Calculated values of the mean nearest-neighbour distance and effective electron mass for 8 crystals that contain oxygen are summarized below. The calculations used PBE as implemented in VASP 6.6.1.

\begin{tabular}{lrr}
\hline
crystal & mean nearest-neighbour distance (Å) & electron mass (mₑ) \\
\hline
MgCdSiGeO6 (R3) & 1.895 & 0.299 \\
Lu3GaO6 (R3) & 2.093 & 0.378 \\
Sr2HfSnO6 (P4/mcc) & 2.191 & 0.442 \\
Ba3SrMn4O12 (P-3m1) & 2.110 & 0.682 \\
Na2PbO2 (C2/c) & 2.222 & 0.789 \\
GaCuC2O6 (R-3) & 1.470 & 0.834 \\
LaLuSc2O6 (I-42m) & 2.132 & 1.387 \\
MgCdMo2O8 (P2) & 1.885 & 1.649 \\
\hline
\end{tabular}

Of all entries, Na2PbO2 shows the largest mean nearest-neighbour distance and GaCuC2O6 the smallest, at 2.222 Å and 1.470 Å respectively. No systematic connection between the effective electron mass and the mean nearest-neighbour distance is apparent in these results.